For 12 sulfur vacancies, the maximum shift of a host atom, defect formation energy and outward shift of the neighbours have been calculated with PBE+D3(BJ), using the unnamed plane-wave code. The results are collected in the table below.

```
crystal       crystal structure                                                                               defect  max. shift of a host atom (Å)  defect formation energy (eV)  mean outward shift of neighbours (Å)
NbWTeS3                    P3m1                                            S vacancy (site 2 of 3), cell of 23 atoms                            0.0                         3.830                                 -0.03
WS2                    P6_3/mmc                S vacancy, +2.4% biaxial strain in the (0001) plane, cell of 23 atoms                            0.0                         2.390                                 -0.04
WSeS                      P-6m2                                            S vacancy (site 2 of 2), cell of 47 atoms                            0.0                         3.751                                 -0.04
NbWSeS3                    P3m1                                            S vacancy (site 1 of 3), cell of 23 atoms                            0.0                         3.830                                 -0.04
Ta2WMoS8                     Cm                                            S vacancy (site 7 of 8), cell of 23 atoms                            0.1                         3.323                                 -0.01
ZrSeS                      P3m1                                            S vacancy (site 1 of 3), cell of 35 atoms                            0.1                         3.926                                  0.07
NbMoS4                    P-6m2                                           S vacancy (next to 3 Nb), cell of 23 atoms                            0.3                         2.785                                  0.13
TiSnSeS3                   P3m1  S vacancy (site 2 of 3), +1.6% biaxial strain in the (0001) plane, cell of 23 atoms                            0.3                         2.814                                  0.30
TiTaMo2S8                  Pmm2                                  S vacancy (next to 2 Mo and 1 Ti), cell of 23 atoms                            0.4                         2.611                                  0.15
VMoS4                     P-6m2                                            S vacancy (next to 3 V), cell of 23 atoms                            0.5                         2.048                                  0.19
Ta3NbSeS7                  P3m1                                            S vacancy (site 6 of 7), cell of 35 atoms                            0.6                         2.994                                  0.23
SiGe2SnSe4S4                 Pm                                  S vacancy (next to 2 Ge and 1 Sn), cell of 23 atoms                            0.8                         1.200                                  0.13
```

Averaged over the 5 crystals that contain tungsten, the outward shift of the neighbours is -0.03 Å. For the remaining crystals the mean is 0.17 Å. Where the maximum shift of a host atom is larger, the outward shift of the neighbours is usually larger too. The comparison of the S vacancy in SiGe2SnSe4S4 with the S vacancy in TiSnSeS3 runs against this tendency. Although the maximum shift of a host atom of the S vacancy in SiGe2SnSe4S4 is larger, at 0.8 Å compared with 0.3 Å, its outward shift of the neighbours of 0.13 Å is smaller than the 0.30 Å of the S vacancy in TiSnSeS3.

All defects considered are neutral. Their energies are given for atoms exchanged with the pure elements.